Table of calculated Drude plasma energy and lattice parameter a: crystals of space group I4/mmm that contain gallium

The table lists the Drude plasma energy and lattice parameter a of 8 crystals of space group I4/mmm that contain gallium, calculated with PBEsol in the unnamed plane-wave code.

| crystal | Drude plasma energy (eV) | a (Å) |
|---|---|---|
| NbGa3 | 2.30 | 3.7734 |
| V2Ga | 3.90 | 3.1065 |
| Sc2GaC2 | 4.27 | 3.3104 |
| TiGa3 | 4.67 | 3.7452 |
| SrGa4 | 4.71 | 4.3926 |
| Ti2GaCu | 4.91 | 3.9205 |
| TiGa2 | 5.09 | 2.9221 |
| ZrGa3 | 5.10 | 3.8615 |

Sorting by Drude plasma energy leaves the lattice parameter a without a recognizable pattern.